The following table contains calculated substitution energy and density of states near the Fermi level for 9 antimony-doped crystals. The calculations used PBE as implemented in GPAW.

```
crystal	crystal structure	defect	substitution energy (eV)	DOS within 0.4 eV of the Fermi level (states/eV per atom)
ZnCu5Te2S4	P3m1	Sb-doped, cell of 36 atoms	0.3	0.409
Pt4SiGe	C2/m	Sb-doped, cell of 24 atoms	1.7	0.278
SiPb	wurtzite	Sb-doped, cell of 36 atoms	0.0	0.181
Pt2Ge	P-62m	Sb-doped, cell of 27 atoms	0.7	0.194
Si3Ge3C2	P3m1	Sb-doped, cell of 32 atoms	1.2	0.192
TaNbCN	R3m	Sb-doped, cell of 28 atoms	5.8	0.312
SiGe3Sn2	P3m1	Sb-doped, cell of 24 atoms	0.4	0.157
Si3Ge	R-3	Sb-doped, cell of 32 atoms	0.5	0.193
In	fcc	Sb-doped, cell of 27 atoms	0.1	0.456
```

The substitution energy is highest for Sb-doped TaNbCN, at 5.8 eV, and lowest for Sb-doped SiPb, at 0.0 eV. For these crystals, the density of states near the Fermi level and the substitution energy appear unrelated.